## Calculated density, mean nearest-neighbour distance and formation energy for crystals of space group Pmmn

The table below lists the density, mean nearest-neighbour distance and formation energy of 11 crystals of space group Pmmn, calculated with PBE in VASP. The mean atomic mass is determined by the formula and does not depend on the calculations.

```
crystal  density (g/cm³)  mean nearest-neighbour distance (Å)  mean atomic mass (u)  formation energy (eV/atom)
GaSb               6.567                                2.896                 95.74                        0.03
InSb               6.879                                3.083                118.29                        0.00
Nb2SiC             6.566                                2.251                 56.48                       −0.37
Cu2BrF             5.989                                2.332                 56.50                       −0.48
V2S5               2.183                                2.141                 37.45                       −0.52
Pb2SeS             7.634                                3.019                131.36                       −0.55
ScInN2             6.340                                2.264                 46.95                       −0.77
ZrSiN2             6.064                                1.977                 36.83                       −0.77
ZrHfSe4            6.731                                2.685                 97.60                       −1.05
ZrHfS4             5.338                                2.541                 66.33                       −1.31
ZrHfO4             8.113                                2.072                 55.62                       −3.47
```

As the mean atomic mass becomes higher, the mean nearest-neighbour distance mostly becomes larger too, with some exceptions. The trend does not hold everywhere. Compare Nb2SiC and ScInN2, with a mean atomic mass of 56.48 u and 46.95 u respectively. Although Nb2SiC has the higher mean atomic mass, its mean nearest-neighbour distance of 2.251 Å is smaller than the 2.264 Å found for ScInN2. The mean nearest-neighbour distance increases steadily along the series ZrHfO4 2.072 Å, ZrHfS4 2.541 Å, ZrHfSe4 2.685 Å, in which a single element is replaced by the next one down its group. InSb has the largest mean nearest-neighbour distance in the table, at 3.083 Å, whereas the smallest mean nearest-neighbour distance belongs to ZrSiN2, at 1.977 Å.